### Crystals that contain tin compared by band gaps

The following table collects calculated band gaps for 10 crystals that contain tin. We obtain them with revPBE in FLEUR MaX-R8.1. A relaxation with PBEsol precedes these calculations and supplies the structures. The calculations do not produce the mean atomic mass. It follows from the formula.

| crystal | structure | band gap (eV) | mean atomic mass (u) |
|---|---|---|---|
| La6AlSn | P4/mmm | 0.00 | 122 |
| Ba2ZrSnO6 | P4/mmm | 2.41 | 58 |
| SnO2 | rutile | 1.04 | 50 |
| HfSnO4 | Cmmm | 2.49 | 60 |
| Cu2Ag2Au3Sn2 | P3m1 | 0.00 | 130 |
| Ta3Sn | Pm-3n | 0.00 | 165 |
| Si3Ge5Sn2 | I-4m2 | 0.15 | 68 |
| CuAg2Sn | P2_1/m | 0.00 | 99 |
| Si2SnC3 | I-4m2 | 1.15 | 35 |
| Sr2TiSnO6 | P4/mmm | 1.99 | 44 |

If we average over the 4 crystals that contain oxygen, we obtain a band gap of 1.98 eV. The remaining crystals give 0.22 eV. As a rule, the band gap is smaller where the mean atomic mass is higher. The tendency does not hold for HfSnO4 and Si2SnC3. Although HfSnO4 has a higher mean atomic mass (60 u against 35 u), its band gap is larger than that of Si2SnC3 (2.49 eV against 1.15 eV).